### Crystals of space group Pnma that contain oxygen: longitudinal speed of sound and effective electron mass

Here we look at 6 crystals of space group Pnma that contain oxygen. For each of them the table gives the longitudinal speed of sound and effective electron mass, calculated with PBEsol in the unnamed code.

| crystal | longitudinal speed of sound (km/s) | electron mass (mₑ) |
|---|---|---|
| Cu2HIO | 3.009 | 0.21 |
| Na2HIO | 2.679 | 0.39 |
| Ba2SiO4 | 4.705 | 0.55 |
| SnSeO4 | 2.789 | 0.93 |
| ZrO2 | 6.784 | 1.04 |
| TiO2 | 6.265 | 2.42 |

- If we compare the effective electron mass with the longitudinal speed of sound, we see a general tendency for a larger effective electron mass to come with a higher longitudinal speed of sound.
- An exception is Na2HIO. Its effective electron mass (0.39 mₑ) is larger than that of Cu2HIO (0.21 mₑ), while its longitudinal speed of sound (2.679 km/s) is lower than that of Cu2HIO (3.009 km/s).
- Of all the crystals listed, ZrO2 has the highest longitudinal speed of sound, at 6.784 km/s. The lowest longitudinal speed of sound belongs to Na2HIO, at 2.679 km/s.